Calculated electron affinity, band gap and ionisation energy of films that contain zinc

We list 7 films that contain zinc in the table below. Each row shows the electron affinity, band gap and ionisation energy of one crystal. These values were computed with PBE in GPAW 26.7.0. All structures had already been relaxed with PBEsol. This is a different method from the one used for the values.

| crystal | crystal structure | film | electron affinity (eV) | band gap (eV) | ionisation energy (eV) |
|---|---|---|---|---|---|
| ZnTe(10-10) | – | 11 Å, Te at the surface | 3.4 | 1.74 | 5.1 |
| ZnSnP2(110) | I-42d | 8.0 Å | 4.4 | 0.70 | 5.1 |
| ZnHgSeS(11-20) | P3m1 | 8.0 Å | 4.3 | 1.37 | 5.6 |
| MgZnO2(100) | Pmn2_1 | 9.8 Å | 3.6 | 2.15 | 5.7 |
| CdZnS2(11-20) | R3m | 7.9 Å | 4.0 | 2.09 | 6.1 |
| ZnS(11-20) | wurtzite | 3.8 Å | 2.9 | 3.41 | 6.3 |
| TiZnO3(10-11) | R-3 | 8.4 Å | 3.9 | 2.79 | 6.7 |

Crystals with a larger band gap mostly have a higher ionisation energy as well. ZnTe(10-10) and ZnHgSeS(11-20) form an exception. ZnTe(10-10) has the larger band gap of the two, with 1.74 eV against 1.37 eV. Its ionisation energy, however, is lower, with 5.1 eV against 5.6 eV.